# Computed Young's modulus, elastic constant C12 and Poisson's ratio for crystals of three elements

Calculations with PET-MAD-S 1.6, carried out in UPET 0.3.1, provided the Young's modulus, elastic constant C12 and Poisson's ratio of the 16 crystals of three elements given in the table.

| crystal | structure | Young's modulus (GPa) | C12 (GPa) | Poisson's ratio |
|---|---|---|---|---|
| Ag3SI | R3 | 28 | 34 | 0.3873 |
| V2In4O7 | P-3m1 | 33 | 43 | 0.3672 |
| In5As4P | R3m | 65 | 41 | 0.3119 |
| YAgS2 | P-42_1m | 86 | 57 | 0.2968 |
| AlInS3 | R32 | 105 | 73 | 0.3087 |
| ScIrSb | P-62m | 109 | 114 | 0.3651 |
| ScAuSn | half-Heusler | 114 | 73 | 0.2967 |
| ThGeSe | I4/mmm | 137 | 60 | 0.2478 |
| Ta2SeS | P-6m2 | 147 | 128 | 0.3413 |
| Nb2RuMo | P4/mmm | 210 | 104 | 0.3029 |
| TiMoGe2 | P4mm | 216 | 73 | 0.2508 |
| YGaN2 | P4/mmm | 293 | 89 | 0.2268 |
| Ti2NbN3 | P-3m1 | 344 | 142 | 0.2813 |
| Si4SnC5 | P3m1 | 356 | 102 | 0.1958 |
| AlIr2W | P4/mmm | 370 | 84 | 0.2386 |
| Hf3C2N | I4/mmm | 409 | 159 | 0.1936 |

With 159 GPa, Hf3C2N has the highest elastic constant C12 of all crystals in the table, whereas the elastic constant C12 of Ag3SI is lowest, at 34 GPa. The elastic constants C12 and Young's moduli in the table are broadly correlated: crystals with a higher elastic constant C12 mostly show a higher Young's modulus.

An exception to this trend is ScIrSb: its elastic constant C12 is higher than that of TiMoGe2 (114 GPa vs 73 GPa), yet its Young's modulus is lower (109 GPa vs 216 GPa). Another deviation is observed for Ta2SeS and AlIr2W. The higher elastic constant C12 is obtained for Ta2SeS (128 GPa, against 84 GPa for AlIr2W), but the Young's modulus of Ta2SeS, 147 GPa, is lower than the value of 370 GPa obtained for AlIr2W. When the crystals are divided according to whether they contain nitrogen, the mean elastic constant C12 is 130 GPa for the 3 that do and 76 GPa for those that do not.